# Calculated maximum atomic spin moment and density of states near the Fermi level, point defects in crystals that contain iron

Calculated values of maximum atomic spin moment and density of states near the Fermi level for 16 point defects in crystals that contain iron are given below. All runs used PBEsol in VASP.

```
crystal     crystal structure                               defect  max. spin moment of an atom (μB)  DOS within 0.4 eV of the Fermi level (states/eV per atom)
Fe3Ni13                 P-6m2           Au-doped, cell of 48 atoms                               2.8                                                      1.023
FeNiPt2                P4/mmm           Au-doped, cell of 32 atoms                               3.1                                                      0.986
Fe3P                      I-4   Fe-on-P antisite, cell of 32 atoms                               2.1                                                      1.050
Ba2NbFeO6              P4/mmm                             12.5% La                               3.3                                                      0.245
KLaTaFeO6                P4mm                              8.33% N                               2.7                                                      0.276
FeCo                CsCl type           Ga-doped, cell of 32 atoms                               2.7                                                      0.699
FeNi3                    Cmmm                             4.17% Cu                               2.7                                                      1.057
Fe2CoNi3B6               Amm2           Pd-doped, cell of 24 atoms                               1.0                                                      0.491
FeNiPt                   P3m1                             11.1% Ga                               2.7                                                      0.975
AlFe3                   Fm-3m  Fe-on-Al antisite, cell of 32 atoms                               2.3                                                      1.020
AlFe2B2                  Cmmm                                10% C                               1.3                                                      0.486
Fe3Pt              Cu3Au type                             16.7% Mn                               3.0                                                      1.213
Fe11Si5                 Pm-3m           Ni-doped, cell of 32 atoms                               2.6                                                      0.752
Fe4CoNi2Pd               Amm2         Pd vacancy, cell of 31 atoms                               2.7                                                      1.016
ThFe2SiC                 Cmcm         Th vacancy, cell of 29 atoms                               0.6                                                      0.857
MnFeCo2Ni4               Pmm2                               25% Cu                               3.1                                                      0.959
```

The maximum atomic spin moment ranged from 0.6 μB for the Th vacancy in ThFe2SiC up to 3.3 μB for Ba2NbFeO6 with 12.5% La. The maximum atomic spin moment and the density of states near the Fermi level did not follow each other in any clear way here.